**Longitudinal speed of sound, lattice parameter a and Poisson's ratio of crystals of space group I-4**

The longitudinal speed of sound, lattice parameter a and Poisson's ratio given here for 7 crystals of space group I-4 are results of SevenNet-0+D3(BJ) calculations carried out with SevenNet.

```
crystal	longitudinal speed of sound (km/s)	a (Å)	Poisson's ratio
ZnAlGaSiAs4	4.67	5.65	0.339
ZrHfGe2O8	6.81	4.89	0.333
In2HgS4	3.08	5.67	0.326
MgCdGe2As4	3.93	5.98	0.392
YNbSi2O8	7.66	4.76	0.309
BSbO4	3.92	4.73	0.248
ZrHfTiGeO8	6.48	4.92	0.381
```

The largest lattice parameter a in the table is found for MgCdGe2As4 (5.98 Å), the smallest for BSbO4 (4.73 Å). Crystals with a larger lattice parameter a tend to have a higher Poisson's ratio as well. An exception is In2HgS4: its lattice parameter a is larger than that of ZrHfTiGeO8 (5.67 Å against 4.92 Å), yet its Poisson's ratio is lower (0.326 against 0.381). The mean lattice parameter a is 4.83 Å for the 4 crystals that contain oxygen and 5.77 Å for all others in the table.